## Mean nearest-neighbour distance, density and formation energy, crystals of space group P4_2/mnm

Listed below are 10 crystals of space group P4_2/mnm. Their mean nearest-neighbour distance, density and formation energy were calculated in VASP 6.6.1 with PBE. Unlike the other columns, mean atomic mass follows directly from the formula.

| crystal | mean atomic mass (u) | mean nearest-neighbour distance (Å) | density (g/cm³) | formation energy (eV/atom) |
|---|---|---|---|---|
| Zn3Co | 64 | 2.353 | 6.8 | -0.01 |
| In3Co | 101 | 2.625 | 7.9 | -0.02 |
| HgBi2O6 | 79 | 2.175 | 8.8 | -0.65 |
| CuBi2O6 | 64 | 2.077 | 8.0 | -0.71 |
| PbO2 | 80 | 2.208 | 8.9 | -0.83 |
| Na3PtO2 | 49 | 2.175 | 4.8 | -0.97 |
| SiO2 | 20 | 1.775 | 4.1 | -2.62 |
| TiO2 | 27 | 1.960 | 4.1 | -3.04 |
| ZrO2 | 41 | 2.117 | 5.2 | -3.42 |
| HfO2 | 70 | 2.095 | 9.2 | -3.55 |

Formation energy is highest for Zn3Co (-0.01 eV/atom) and lowest for HfO2 (-3.55 eV/atom). Formation energy and mean nearest-neighbour distance tend to rise together in this table. SiO2 and HfO2 go against this. SiO2 has the higher formation energy (-2.62 eV/atom against -3.55 eV/atom) but a smaller mean nearest-neighbour distance (1.775 Å against 2.095 Å). The same holds for CuBi2O6 against Na3PtO2, where the formation energy is higher for CuBi2O6 (-0.71 eV/atom against -0.97 eV/atom) while the mean nearest-neighbour distance is smaller (2.077 Å against 2.175 Å). Formation energy falls steadily along TiO2 -3.04 eV/atom, ZrO2 -3.42 eV/atom, HfO2 -3.55 eV/atom, where one element moves down its group.